Entries: 16 crystals of space group Imm2. For each, density, density of states near the Fermi level and mean nearest-neighbour distance as calculated with PBE (SIESTA).

| crystal | density (g/cm³) | DOS within 0.2 eV of the Fermi level (states/eV per atom) | mean nearest-neighbour distance (Å) |
|---|---|---|---|
| Si4Ge3C3 | 3.894 | 0.195 | 2.09 |
| TiNbCrN3 | 6.590 | 0.514 | 2.09 |
| VMoN2 | 7.667 | 0.491 | 2.12 |
| ZrTiNbN3 | 6.930 | 0.403 | 2.18 |
| BaSrCuO3 | 5.697 | 0.128 | 2.19 |
| ZrHfNb3CN4 | 8.925 | 0.415 | 2.23 |
| Hf3SiO4 | 10.142 | 0.462 | 2.23 |
| CoNiRuSi6 | 5.138 | 0.393 | 2.35 |
| CoNiPtSi6 | 6.216 | 0.176 | 2.36 |
| Al2CoCu2 | 6.297 | 0.469 | 2.48 |
| Si4Ge3Sn3 | 4.342 | 0.072 | 2.53 |
| Ga3Bi2P | 6.239 | 0.079 | 2.55 |
| SrZn2Ga2 | 5.667 | 0.345 | 2.74 |
| SrAl2Ga2 | 4.234 | 0.234 | 2.77 |
| ZrHfNb2W2 | 11.778 | 0.970 | 2.88 |
| SrGa2Sn2 | 5.524 | 0.403 | 2.92 |

Checked density against mean nearest-neighbour distance: no clear connection in these data.